# Table of maximum shift of a host atom and outward shift of the neighbours, germanium vacancies in crystals that contain germanium

Here are maximum shift of a host atom and outward shift of the neighbours of 9 germanium vacancies in crystals that contain germanium. Every number comes from a MACE-MPA-0 calculation in MACE.

```
crystal   crystal structure                                                defect  max. shift of a host atom (Å)  mean outward shift of neighbours (Å)
Si11Ge3                 R3m  Ge vacancy (next to 3 Ge and 1 Si), cell of 41 atoms                            2.0                                -0.536
Si3Ge2                   Cm           Ge vacancy (next to 4 Si), cell of 29 atoms                            0.3                                -0.265
Si2GeO6                  C2                          Ge vacancy, cell of 35 atoms                            0.2                                -0.087
HfGe2                  Cmcm            Ge vacancy (8-fold site), cell of 29 atoms                            0.2                                -0.049
HfGeO4               I4_1/a                          Ge vacancy, cell of 23 atoms                            0.2                                 0.154
Ge3N4                 Fd-3m            Ge vacancy (4-fold site), cell of 27 atoms                            0.1                                 0.132
PdPtSiGe             Pmc2_1                          Ge vacancy, cell of 31 atoms                            0.1                                -0.035
GeO2               P4_2/mnm                          Ge vacancy, cell of 23 atoms                            0.1                                 0.069
GeTe              rock salt                          Ge vacancy, cell of 31 atoms                            0.0                                 0.020
```

There is an inverse tendency between maximum shift of a host atom and outward shift of the neighbours. Where the maximum shift of a host atom is larger, the outward shift of the neighbours is mostly smaller. The Ge vacancy in HfGeO4 and the Ge vacancy in PdPtSiGe do not fit the tendency. The maximum shift of a host atom of the Ge vacancy in HfGeO4 is larger (0.2 Å against 0.1 Å), while its outward shift of the neighbours is larger (0.154 Å against -0.035 Å). The outward shift of the neighbours of the Ge vacancy in HfGeO4 is the largest in the set (0.154 Å), and that of the Ge vacancy in Si11Ge3 is the smallest (-0.536 Å). The 4 crystals that contain silicon have a mean outward shift of the neighbours of -0.231 Å, the rest a mean of 0.065 Å.